Below are calculated values of net spin moment per atom and band gap on the k-point mesh for 12 crystals that contain oxygen. The calculations used r2SCAN in VASP 6.6.1. Structures were relaxed beforehand with PBE+U. Zero stands for any gap under 0.1 eV.

| crystal | structure | net moment per atom (μB) | gap on the k-point mesh (eV) |
|---|---|---|---|
| NbMn3Cu2O8 | P6_3mc | 0.86 | 0.00 |
| RbMn2Cr2O8 | C2/m | 0.85 | 0.00 |
| MnCu3O3 | P4_2/mnm | 0.57 | 0.00 |
| FePtSn2O6 | Cmmm | 0.40 | 0.00 |
| Mg2CrGaO5 | P6_3/mmc | 0.33 | 2.21 |
| MnFe4O8 | C2/m | 0.23 | 0.00 |
| Sr4NiMoO8 | Cmmm | 0.14 | 1.17 |
| Li2TaMn3O8 | R-3m | 0.00 | 0.16 |
| MnNiSiO4 | Pnma | 0.00 | 1.85 |
| LiNbFeO4 | P4_322 | 0.00 | 0.61 |
| CaMnCO4 | Ccc2 | 0.00 | 2.47 |
| Ba3MnRhO6 | C2/c | 0.00 | 0.92 |

Crystals with a larger band gap on the k-point mesh mostly have a smaller net spin moment per atom. The tendency has exceptions. Compare Mg2CrGaO5 with Li2TaMn3O8. The band gap on the k-point mesh of Mg2CrGaO5 is larger, at 2.21 eV versus 0.16 eV. Its net spin moment per atom, at 0.33 μB versus 0.00 μB, is larger all the same.